### Crystals that contain silver compared by density, volume per atom and maximum atomic spin moment

The table below lists the density, volume per atom and maximum atomic spin moment of 11 crystals that contain silver, calculated with PBE in VASP.

```
crystal,density (g/cm³),volume per atom (Å³),max. spin moment of an atom (μB)
CuAgO4 (Imma),4.85,13.446,0.04
CdNiAg3Se4 (P-43m),5.89,25.372,0.67
Co2AgRh (P3m1),10.07,13.551,1.82
Co3Ag (P6_3/mmc),9.33,12.669,1.76
AlFeNiAg (F-43m),7.50,13.800,2.85
Fe2CoAg (Pmmm),8.71,13.277,2.70
GdAgS2 (R3m),5.07,26.969,6.78
Fe4Co2AgAu (Pmmm),10.10,13.273,2.70
Co4AgRh (P-6),9.71,12.732,1.79
K2CrAgF6 (Fm-3m),3.60,16.233,2.82
MnAgAsS3 (Cc),4.16,22.223,4.21
```

Of the crystals in the table, Fe4Co2AgAu has the highest density, at 10.10 g/cm³, and K2CrAgF6 has the lowest, at 3.60 g/cm³. The density and the volume per atom largely move against each other, and a smaller volume per atom is found mostly among the crystals whose density is higher.

Not every pair follows it, however. For GdAgS2 the density is 5.07 g/cm³ and for K2CrAgF6 it is 3.60 g/cm³, so GdAgS2 has the higher density, but its volume per atom of 26.969 Å³ is larger than the 16.233 Å³ found for K2CrAgF6. GdAgS2 is denser than K2CrAgF6 despite its larger volume per atom, and the reason is the average mass of its atoms: 82 u against 35 u. Whether every one of these crystals can be synthesised is not something these calculations reveal, and some are known only as hypothetical structures.